The formation energy and lattice parameter a of 9 crystals with the rock-salt structure were calculated with MACE-MPA-0, using MACE 0.3.16, and are collected in the table. The mean atomic mass requires no calculation, since it is fixed by the chemical formula.

```
crystal  formation energy (eV/atom)  mean atomic mass (u)   a (Å)
RuSi                         0.0037                  64.6  4.8912
GeSb                         0.1346                  97.2  5.8135
BaO                         -2.5939                  76.7  5.5908
InP                          0.0045                  72.9  5.5266
LaAs                        -1.5745                 106.9  6.2031
CaO                         -3.0957                  28.0  4.8323
SrO                         -2.8589                  51.8  5.1976
PdSb                        -0.2529                 114.1  5.5586
PdO                         -0.1170                  61.2  4.5193
```

Across the table, lattice parameter a and mean atomic mass tend to increase together: crystals with a larger lattice parameter a mostly have a higher mean atomic mass. GeSb and PdSb depart from this tendency. GeSb has the larger lattice parameter a (5.8135 Å against 5.5586 Å), yet its mean atomic mass (97.2 u) is lower than that of PdSb (114.1 u). For CaO 4.8323 Å, SrO 5.1976 Å, BaO 5.5908 Å, which differ only in one element taken down a group, the lattice parameter a grows steadily.